### Computed Young's modulus, maximum zone-centre phonon frequency without LO shift and minimum optical phonon frequency of crystals of space group Cm

Here we have 15 crystals of space group Cm. Their Young's modulus, maximum zone-centre phonon frequency without LO shift and minimum optical phonon frequency were computed with PET-OMat-S, using UPET.

| crystal | Young's modulus (GPa) | max. phonon at Γ, no LO shift (cm⁻¹) | min. optical phonon at Γ (cm⁻¹) |
|---|---|---|---|
| SiC11 | 796.0 | 1258 | 306.0 |
| Ta3Si3C5 | 303.6 | 857 | 98.3 |
| ScAl4GaN6 | 247.3 | 730 | 186.5 |
| Ta2W2Mo | 221.3 | 213 | 115.1 |
| NbWAs2P2 | 219.4 | 357 | 136.0 |
| Ti2FeSeS3 | 142.0 | 362 | 138.6 |
| Al5As2P3 | 109.2 | 424 | 84.2 |
| SiGe11 | 104.9 | 367 | 54.7 |
| Al4SbAsP2 | 98.0 | 414 | 61.9 |
| Ti2BiSbO6 | 74.2 | 676 | 37.6 |
| In4SbAsP2 | 63.9 | 288 | 37.1 |
| Al5In3Bi2Sb4P2 | 60.3 | 334 | 23.7 |
| SrMg2Al2 | 49.6 | 333 | 76.0 |
| Ge4SnTe4S | 42.2 | 235 | 36.3 |
| BaMg2Al2 | 41.9 | 320 | 62.8 |

Of all entries, SiC11 has the highest Young's modulus, at 796.0 GPa, and BaMg2Al2 the lowest, at 41.9 GPa. On the whole, the minimum optical phonon frequency follows the Young's modulus: a crystal with a higher Young's modulus usually has a higher minimum optical phonon frequency. The tendency does not hold for In4SbAsP2 compared with BaMg2Al2. Although the Young's modulus of In4SbAsP2 is higher, at 63.9 GPa against 41.9 GPa, its minimum optical phonon frequency of 37.1 cm⁻¹ is lower than the 62.8 cm⁻¹ of BaMg2Al2.